We calculated the longitudinal speed of sound and Young's modulus of 13 crystals that contain molybdenum with PET-OMAD-S in UPET, and the table summarizes the results.

| crystal | longitudinal speed of sound (km/s) | Young's modulus (GPa) |
|---|---|---|
| MoC (WC type) | 8.3 | 522.5 |
| CrRe2MoO12 (I4/mmm) | 8.2 | 314.5 |
| W2MoO9 (P-3m1) | 8.0 | 307.0 |
| MoSiC2 (P6_3mc) | 7.6 | 202.9 |
| TaV2MoC4 (C2/m) | 7.4 | 404.7 |
| IrMoO5 (Amm2) | 6.7 | 214.9 |
| HfWMoC3 (P3m1) | 6.2 | 371.0 |
| TiCu6Mo (Pmm2) | 5.3 | 174.9 |
| TaNbMo2As8 (Cm) | 5.3 | 200.9 |
| W5Mo4 (P-3m1) | 5.2 | 287.9 |
| ReMo (CsCl type) | 5.2 | 244.0 |
| IrMoGe2 (P2_1) | 4.8 | 194.8 |
| W2MoSe9 (Cmmm) | 4.3 | 65.1 |

- Of all the crystals listed, MoC has the highest longitudinal speed of sound, at 8.3 km/s. The lowest value belongs to W2MoSe9, at 4.3 km/s.
- Crystals with a higher longitudinal speed of sound mostly have a higher Young's modulus as well, though this is a tendency and not a strict rule.
- MoSiC2 and HfWMoC3 go against this trend. MoSiC2 has the higher longitudinal speed of sound of the two (7.6 km/s against 6.2 km/s), yet its Young's modulus (202.9 GPa) is lower than that of HfWMoC3 (371.0 GPa).
- Although the longitudinal speed of sound of MoC (8.3 km/s) is close to that of CrRe2MoO12 (8.2 km/s), their Young's moduli differ clearly, at 522.5 GPa and 314.5 GPa.
- Of the crystals in the table, 3 contain oxygen. Their mean longitudinal speed of sound is 7.6 km/s, while the others average 6.0 km/s.